# Crystals that contain oxygen: band gap and minimum optical phonon frequency

The band gap and minimum optical phonon frequency shown here were obtained from WC calculations in SIESTA for 6 crystals that contain oxygen.

```
crystal,band gap (eV),min. optical phonon at Γ (cm⁻¹)
BaSrPb2O6 (Fm-3m),0.000,-203
Pb2SO (Pmma),0.000,-131
HgSnCO (R3m),0.000,40
Sr3Bi2O8 (R-3m),0.811,-139
CaZrO3 (cubic perovskite),3.208,-174
Sr2HfSnO6 (I4/m),3.910,-71
```

Across the table, the minimum optical phonon frequency did not follow the band gap in any clear way. Of all the crystals in the table, HgSnCO had the highest minimum optical phonon frequency (40 cm⁻¹), and BaSrPb2O6 had the lowest minimum optical phonon frequency (−203 cm⁻¹).

The band gaps from WC were likely smaller than measured ones, since this is usually the case for WC. Some frequencies in the phonon table were listed as negative. These were imaginary frequencies, and they showed that the structure was not stable in the form we calculated.